## Electron affinity and minimum direct gap across a set of films with (100) faces that contain oxygen

We calculated the electron affinity and minimum direct gap of 10 films with (100) faces that contain oxygen with r2SCAN, using the unnamed code. The results are shown in the table below.

```
crystal         crystal structure                   film  electron affinity (eV)  minimum direct gap (eV)
HfGeO4(100)                  Cmmm                  6.6 Å                     6.1                    2.346
TiWO5(100)                 Pmn2_1                  5.7 Å                     5.3                    2.645
Ba2SnPbO6(100)                  –  9 Å, O at the surface                     5.2                    1.017
TiO2(100)                  P2_1/c                 14.1 Å                     5.2                    2.707
NbAlO4(100)                  P2_1                 14.6 Å                     4.8                    3.049
KAg2AsO4(100)               I-42m                 14.7 Å                     4.5                    0.920
Mg2SnO4(100)                 Pbam                  5.2 Å                     4.3                    2.715
TeO2(100)              P2_12_12_1                  6.4 Å                     3.7                    2.971
SiO2(100)                  rutile                 12.7 Å                     3.4                    5.617
LaClO(100)                 P4/nmm                  8.3 Å                     1.3                    4.952
```

Of all the crystals in the table, HfGeO4(100) has the largest electron affinity, at 6.1 eV, and LaClO(100) has the smallest electron affinity, at 1.3 eV. As a rule, crystals with a larger minimum direct gap have a smaller electron affinity, though the rule does not hold in every case. One exception is given by TiWO5(100) and KAg2AsO4(100), with values of minimum direct gap of 2.645 eV and 0.920 eV and values of electron affinity of 5.3 eV and 4.5 eV. Here the crystal with the larger minimum direct gap, TiWO5(100), has the larger electron affinity. We find another exception in NbAlO4(100) and Mg2SnO4(100). Although the minimum direct gap is larger for NbAlO4(100) (3.049 eV) than for Mg2SnO4(100) (2.715 eV), the electron affinity of NbAlO4(100), 4.8 eV, is larger than that of Mg2SnO4(100), which is 4.3 eV.